Calculated with PET-OMat-S in UPET, the shear modulus, transverse speed of sound and Poisson's ratio of 11 crystals of two elements are collected in the table below.

```
crystal	structure	shear modulus (GPa)	transverse speed of sound (km/s)	Poisson's ratio
FeCo3	Cu3Au type	76	2.95	0.317
Mn3Fe5	Cmm2	73	2.99	0.300
Pt3Si2	Cmcm	71	2.25	0.343
Mo3N2	R3m	67	2.69	0.395
Ta2Cu3	I4/mmm	37	1.71	0.394
Ge15Pb	P3m1	34	2.51	0.225
HfNb	P2_1/m	28	1.59	0.389
LaY	R-3m	21	1.95	0.216
SeS3	Im-3m	20	2.25	0.381
LiIn	CsCl type	19	1.91	0.237
PtBi	CsCl type	14	0.95	0.439
```

Shear modulus ranges from 14 GPa for PtBi up to 76 GPa for FeCo3. As a general tendency, a higher shear modulus goes with a higher transverse speed of sound in this table. One exception: Ta2Cu3 has the higher shear modulus (37 GPa against 20 GPa for SeS3), yet its transverse speed of sound (1.71 km/s) is lower than that of SeS3 (2.25 km/s).